Below are 12 crystals of two elements with their minimum direct gaps. The values come from calculations with RPBE+D3, run in GPAW 26.7.0. The structures were not relaxed with the method used here. They were relaxed with PBE+D3(BJ) first. The mean atomic mass was not calculated with the other values. It is taken from the formula.

<table>
<tr><th>crystal</th><th>mean atomic mass (u)</th><th>minimum direct gap (eV)</th></tr>
<tr><td>Bi2Te3 (R-3m)</td><td>160.2</td><td>0.36</td></tr>
<tr><td>CdTe (wurtzite)</td><td>120.0</td><td>0.91</td></tr>
<tr><td>CdTe (P3m1)</td><td>120.0</td><td>1.36</td></tr>
<tr><td>CdTe (zinc blende)</td><td>120.0</td><td>0.89</td></tr>
<tr><td>SnSe2 (P6_3mc)</td><td>92.2</td><td>0.62</td></tr>
<tr><td>SnSe2 (CdI2 type)</td><td>92.2</td><td>0.93</td></tr>
<tr><td>SbBr3 (C2/m)</td><td>90.4</td><td>2.23</td></tr>
<tr><td>BaCl2 (Pnma)</td><td>69.4</td><td>5.22</td></tr>
<tr><td>BaCl2 (P-62m)</td><td>69.4</td><td>4.72</td></tr>
<tr><td>BaCl2 (CdI2 type)</td><td>69.4</td><td>5.27</td></tr>
<tr><td>SnS2 (P6_3mc)</td><td>60.9</td><td>1.54</td></tr>
<tr><td>SnO2 (P6_3mc)</td><td>50.2</td><td>1.81</td></tr>
</table>

Of these crystals, BaCl2 (CdI2 type) has the largest minimum direct gap, at 5.27 eV. Bi2Te3 has the smallest minimum direct gap, at 0.36 eV. Where the minimum direct gap is larger, the mean atomic mass is mostly lower. BaCl2 (Pnma) and SnO2 go against this. The minimum direct gap of BaCl2 (Pnma) is larger, 5.22 eV against 1.81 eV. Yet its mean atomic mass is higher, 69.4 u against 50.2 u. CdTe (P3m1) and SnSe2 (P6_3mc) likewise do not follow the tendency. With 1.36 eV, the minimum direct gap of CdTe (P3m1) is larger than the 0.62 eV of SnSe2 (P6_3mc). Its mean atomic mass of 120.0 u is nonetheless higher than 92.2 u. The table can be split by whether the crystals contain chlorine. The 3 that do have a mean minimum direct gap of 5.07 eV. The others have a mean of 1.18 eV. The minimum direct gap drops at every step along SnO2 1.81 eV, SnS2 1.54 eV, SnSe2 (P6_3mc) 0.62 eV, where one element moves down its group.